# Table of crystals that contain cadmium with their band gaps

The table lists the band gaps of 11 crystals that contain cadmium, calculated with PBEsol in the unnamed code. Unlike the other columns, the mean atomic mass comes from the formula alone, not from the calculations.

<table>
<tr><th>crystal</th><th>structure</th><th>band gap (eV)</th><th>mean atomic mass (u)</th></tr>
<tr><td>CdAu</td><td>CsCl type</td><td>0.0</td><td>154.7</td></tr>
<tr><td>SrCd</td><td>CsCl type</td><td>0.0</td><td>100.0</td></tr>
<tr><td>Cd3As2</td><td>Pn-3m</td><td>0.0</td><td>97.4</td></tr>
<tr><td>CdSe</td><td>I-4m2</td><td>0.4</td><td>95.7</td></tr>
<tr><td>CdSe</td><td>I4mm</td><td>0.0</td><td>95.7</td></tr>
<tr><td>CdBr2</td><td>R-3m</td><td>2.9</td><td>90.7</td></tr>
<tr><td>CdAs2</td><td>I4_122</td><td>0.3</td><td>87.4</td></tr>
<tr><td>CdGeAs2</td><td>chalcopyrite</td><td>0.1</td><td>83.7</td></tr>
<tr><td>SrCd2P2</td><td>P-3m1</td><td>0.8</td><td>74.9</td></tr>
<tr><td>CdIn2O4</td><td>Fd-3m</td><td>1.0</td><td>58.0</td></tr>
<tr><td>Zn2Be7CdSe5O5</td><td>P1</td><td>1.5</td><td>39.1</td></tr>
</table>

In most cases, a crystal with a higher mean atomic mass shows a smaller band gap. CdBr2 runs against this tendency: its mean atomic mass is higher than that of SrCd2P2 (90.7 u against 74.9 u), yet its band gap is larger (2.9 eV against 0.8 eV).